For 6 elemental crystals, maximum zone-centre phonon frequency without LO shift and volume per atom were calculated with WC, using SIESTA 5.4.2. The results are tabulated below.

| crystal | structure | max. phonon at Γ, no LO shift (cm⁻¹) | volume per atom (Å³) |
|---|---|---|---|
| La | P6_3/mmc | 107.67 | 34.60 |
| In | P6_3/mmc | 117.79 | 25.82 |
| Lu | hcp | 129.66 | 27.29 |
| Zr | hcp | 162.16 | 22.56 |
| Ni | hcp | 310.28 | 10.48 |
| Al | P6_3/mmc | 326.13 | 16.42 |

Crystals with a larger volume per atom mostly have a lower maximum zone-centre phonon frequency without LO shift. Compare Lu and In: volume per atom is 27.29 Å³ and 25.82 Å³, maximum zone-centre phonon frequency without LO shift is 129.66 cm⁻¹ and 117.79 cm⁻¹. So Lu has the larger volume per atom but the higher maximum zone-centre phonon frequency without LO shift.